**Band gap and surface energy of films that contain arsenic**

Calculated values of band gap and surface energy are given for 9 films that contain arsenic. The calculations used r2SCAN+D3(BJ)-ATM in the unnamed plane-wave code.

```
crystal           crystal structure    film  band gap (eV)  surface energy (J/m²)
Nb2AsP(010)                    Imm2  11.9 Å           0.00                  2.909
In2AgAsSe2(100)               I-4m2  10.7 Å           0.00                  0.572
ZrPd7As2(100)                I4/mmm   8.1 Å           0.00                  1.554
Ga2SbAs(11-20)                 P3m1   6.3 Å           0.71                  0.630
Ga2BSbAs2(11-20)               P3m1   9.7 Å           0.82                  0.864
AlInSbAs(11-20)                P3m1  19.7 Å           0.86                  0.631
CdGeAs2(110)                  I-42d   4.2 Å           1.18                  0.583
In4AsP3(11-20)                 P3m1   8.4 Å           1.76                  0.695
Al6As5P(10-10)                 P31m  12.1 Å           2.01                  0.910
```

The highest surface energy belongs to Nb2AsP(010) and the lowest surface energy to In2AgAsSe2(100). No clear link between the band gap and the surface energy appears in these data. Splitting the table, the 3 crystals that contain phosphorus give a mean surface energy of 1.505 J/m², and the rest give 0.806 J/m².